Calculations with PBE in VASP gave the formation energy, electronic permittivity and density of 11 crystals of space group Pm-3m, which are listed here.

```
crystal   formation energy (eV/atom)  electronic relative permittivity  density (g/cm³)
NaLi3H4                      −0.3032                               3.8             1.01
Rb3NaH4                      −0.1042                               2.9             2.37
Ca3MgF8                      −3.7642                               2.2             3.14
CaMg3F8                      −3.4842                               2.2             3.26
NaLi3Br4                     −1.5993                               3.2             3.31
Li8Te3O                      −1.0833                               5.0             3.36
Sr4SeS3                      −2.1173                               4.8             3.80
Mg3CdF8                      −3.0513                               2.3             4.14
Mg3ZnO4                      −2.3744                               3.7             4.31
Mg3PbF8                      −3.0181                               2.5             4.85
Ag4BrCl3                     −0.4262                               5.2             5.63
```

Crystals that contain fluorine, 4 in number, average an electronic permittivity of 2.3. The rest average 4.1. The electronic permittivity and the formation energy generally rise together across the table. Sr4SeS3 and Rb3NaH4 run against this tendency: Sr4SeS3 has the higher electronic permittivity (4.8 against 2.9), yet its formation energy is lower (−2.1173 eV/atom against −0.1042 eV/atom).